Below are the volume per atom, effective electron mass, band gap and density of 10 crystals of space group C2/m that contain oxygen, each calculated with PBE using VASP.

```
crystal,volume per atom (Å³),electron mass (mₑ),band gap (eV),density (g/cm³)
ZnGa4CdO8,11.3,0.183,0.8,6.114
Ta2O5,18.5,0.750,3.2,5.663
NaTi2BiO6,15.8,1.648,2.8,4.463
ZrSi3O8,9.2,1.063,3.0,4.572
MgZnSiO4,10.9,0.365,3.1,3.950
LaMg2NbO6,13.7,0.718,3.0,4.553
Si3GeO8,8.4,0.415,3.5,4.667
ZrSiSn2O8,11.4,0.304,2.1,5.859
TaNbAl2O8,10.6,0.868,1.6,5.952
CaMnO2,12.5,0.924,1.3,4.227
```

Sorting by effective electron mass does not bring the volume per atom into any recognisable order. I find the largest volume per atom for Ta2O5 (18.5 Å³) and the smallest for Si3GeO8 (8.4 Å³). PBE tends to overestimate volumes slightly. The densities here are correspondingly slightly too low. Caveat: calculations of this kind say nothing about whether all of these crystals can be made, and some have only been described on paper.